Values of outward shift of the neighbours and defect formation energy for 12 point defects in crystals that contain oxygen are given below. They were computed with MACE using MACE-MPA-0.

| crystal | crystal structure | defect | mean outward shift of neighbours (Å) | defect formation energy (eV) |
|---|---|---|---|---|
| RbMgBO3 | P6_3/mmc | Mg vacancy, cell of 35 atoms | 0.5 | 4.3 |
| Ba2SrTi3O9 | P4mm | O vacancy (site 6 of 6), cell of 29 atoms | 0.4 | 4.9 |
| MgZn3O4 | Pmm2 | Zn vacancy (site 2 of 2), cell of 31 atoms | 0.2 | 4.4 |
| La3Al3N2O6 | Cm | La vacancy (next to 1 N and 3 O), cell of 27 atoms | 0.1 | 8.2 |
| Ba2ZrHfO6 | P4/mmm | O vacancy (next to 2 Hf), cell of 29 atoms | 0.1 | 6.4 |
| Ba3ZrHf2O9 | P4/mmm | Hf vacancy, cell of 29 atoms | 0.1 | 16.1 |
| TiSiO4 | Pnc2 | O vacancy (next to 1 Si and 2 Ti), cell of 23 atoms | 0.1 | 5.4 |
| Mg2Al3GaO8 | Cm | O vacancy (site 1 of 8), cell of 27 atoms | 0.0 | 7.1 |
| Mg2SiO4 | spinel | O vacancy, cell of 27 atoms | −0.1 | 6.7 |
| Cu2O | Pn-3m | Cu vacancy, cell of 23 atoms | −0.1 | −0.6 |
| Zn5CdO6 | P3m1 | O vacancy (site 6 of 6), cell of 35 atoms | −0.2 | 4.3 |
| ZrNbO4 | P-4m2 | O vacancy (4-fold site), cell of 23 atoms | −0.4 | 4.8 |

In this table, outward shift of the neighbours does not follow defect formation energy in any clear way. Among the crystals listed, outward shift of the neighbours is largest for the Mg vacancy in RbMgBO3 and smallest for the O vacancy in ZrNbO4, with 0.5 Å and −0.4 Å respectively.

The defects are neutral. Their energies refer to atoms exchanged with the pure elements.